### Density, mean nearest-neighbour distance and formation energy of crystals of space group Pmm2

For 11 crystals of space group Pmm2, density, mean nearest-neighbour distance and formation energy were calculated with LDA, using CP2K 2026.2. The results are collected below. Unlike the other values, the mean atomic mass comes directly from the formula.

```
crystal     mean atomic mass (u)  density (g/cm³)  mean nearest-neighbour distance (Å)  formation energy (eV/atom)
CdGeI2O2                    78.5              6.2                               2.2709                       -1.02
Ga6AsP5                     54.0              4.5                               2.3455                       -0.41
Al5GaP6                     32.5              2.7                               2.3484                       -0.60
MgZnSeS                     50.2              3.8                               2.3843                       -1.03
Zn3HgTe3S                  101.4              6.4                               2.4819                       -0.42
Ga5BSb5As                   86.9              5.8                               2.5116                        0.01
Mg6Te2SeS3                  48.0              3.0                               2.5347                       -1.15
ZrMoPI                      86.3              7.0                               2.6299                       -0.53
Ga4BiSb3                   106.6              6.2                               2.6331                       -0.11
CdHgTeSe                   129.9              7.0                               2.6793                       -0.30
Cu3Ag3Sn2                   94.0              9.9                               2.7085                        0.07
```

Cu3Ag3Sn2 has the highest density in the table (9.9 g/cm³), and Al5GaP6 has the lowest density (2.7 g/cm³). For most crystals, the higher the mean atomic mass, the higher the density. Compare Ga4BiSb3 and ZrMoPI. With 106.6 u, the mean atomic mass of Ga4BiSb3 is higher than the 86.3 u of ZrMoPI, yet its density, 6.2 g/cm³, is lower than 7.0 g/cm³. Volume per atom explains why Ga4BiSb3 is less dense than ZrMoPI despite its heavier atoms: 28.46 Å³ for Ga4BiSb3 against 20.59 Å³ for ZrMoPI. Density equals mean atomic mass over volume per atom, so the volume difference decides the comparison.